Sulfur-doped crystals that contain phosphorus and their calculated substitution energy and maximum gap near the Fermi level

For 9 sulfur-doped crystals that contain phosphorus we calculated the substitution energy and maximum gap near the Fermi level with PBEsol in Quantum ESPRESSO 7.5, and the table collects the results.

| crystal | crystal structure | defect | substitution energy (eV) | max. gap near the Fermi level (eV) |
|---|---|---|---|---|
| Li3PO4 | Pmn2_1 | S-doped, cell of 32 atoms | 3.83 | 4.785 |
| B5As2P3 | Imm2 | S-doped, cell of 30 atoms | 1.66 | 0.833 |
| GaP | zinc blende | S-doped, cell of 32 atoms | 0.63 | 1.323 |
| Ga3As2P | P3m1 | S-doped, cell of 24 atoms | 0.38 | 0.403 |
| Al2GaIn2P5 | R3m | S-doped, cell of 30 atoms | 0.32 | 0.651 |
| Al5Ga3P8 | P3m1 | S-doped, cell of 32 atoms | 0.20 | 1.154 |
| GaIn2P3 | I-4m2 | S-doped, cell of 30 atoms | 0.11 | 0.674 |
| GaInP2 | R3m | S-doped, cell of 28 atoms | 0.08 | 0.369 |
| AlGaIn4As2P4 | C222 | S-doped, cell of 24 atoms | -0.11 | 0.470 |

If you scan the maximum gap near the Fermi level column, the top value belongs to S-doped Li3PO4 with 4.785 eV and the bottom value to S-doped GaInP2 with 0.369 eV. If you sort by substitution energy, the maximum gap near the Fermi level tends to climb along with it. It is a tendency, not a strict rule. One pair that breaks the pattern is S-doped Ga3As2P and S-doped GaIn2P3. The substitution energy of S-doped Ga3As2P is 0.38 eV and that of S-doped GaIn2P3 is 0.11 eV, yet the maximum gap near the Fermi level of S-doped Ga3As2P, 0.403 eV, is smaller than the 0.674 eV of S-doped GaIn2P3.

The energies refer to neutral defects, where atoms are exchanged with the pure elements.